### Computed values for crystals of space group P6_3/mmc that contain silicon: density and mean nearest-neighbour distance

For 13 crystals of space group P6_3/mmc that contain silicon, we collect here the density and mean nearest-neighbour distance as calculated with PET-OMAD-S using UPET 0.3.1.

| crystal | density (g/cm³) | mean nearest-neighbour distance (Å) |
|---|---|---|
| LiLaSi | 4.41 | 2.8202 |
| LaSiGe | 6.03 | 2.7107 |
| Mg2PtSi | 6.75 | 2.6440 |
| LaRu3SiGe | 8.97 | 2.5853 |
| Nb2SiAs | 6.98 | 2.5360 |
| ZrBeSi | 4.99 | 2.3607 |
| HfBeSi | 8.62 | 2.3410 |
| RuSi | 6.51 | 2.3203 |
| TiBeSi | 3.83 | 2.3096 |
| Co2Si | 7.84 | 2.2847 |
| Ti3SiB2 | 4.19 | 2.2776 |
| Ta3SiC2 | 13.04 | 2.2677 |
| Nb4SiC3 | 7.32 | 2.2545 |

The mean nearest-neighbour distance does not follow the density in any clear way across this set. Among these crystals, Ta3SiC2 has the highest density at 13.04 g/cm³, while TiBeSi has the lowest at 3.83 g/cm³. When a single element is replaced by the next heavier member of its group, the density increases each time (TiBeSi 3.83 g/cm³, ZrBeSi 4.99 g/cm³, HfBeSi 8.62 g/cm³).